The table lists the Young's modulus, elastic constant C13, formation energy and lattice parameter a of 6 crystals of space group P-6m2, calculated with r2SCAN+D4 in the unnamed code.

| crystal | Young's modulus (GPa) | C13 (GPa) | formation energy (eV/atom) | a (Å) |
|---|---|---|---|---|
| GaInCu2O4 | 128.03 | 113.8 | −1.3904 | 3.12 |
| In2SeS | 38.05 | 11.1 | −0.7079 | 3.95 |
| Ga2SeS | 50.91 | 9.0 | −0.7458 | 3.67 |
| Ga2TeSe | 42.61 | 8.4 | −0.5189 | 3.92 |
| Al2SeS | 47.04 | 8.2 | −0.9322 | 3.65 |
| Al2TeSe | 39.62 | 7.4 | −0.5987 | 3.92 |

- A higher Young's modulus usually goes with a smaller lattice parameter a in this set.
- Ga2SeS and Al2SeS go the other way. Ga2SeS has the higher Young's modulus, 50.91 GPa against 47.04 GPa, and still its lattice parameter a is larger, 3.67 Å against 3.65 Å.
- GaInCu2O4 tops the table in Young's modulus with 128.03 GPa. In2SeS sits at the bottom with 38.05 GPa.
- For the 3 crystals that contain gallium, the Young's modulus averages 73.85 GPa. The rest average 41.57 GPa.
- Along Al2SeS 47.04 GPa, Ga2SeS 50.91 GPa, In2SeS 38.05 GPa, where only one element moves down its group, the Young's modulus neither rises nor falls all the way.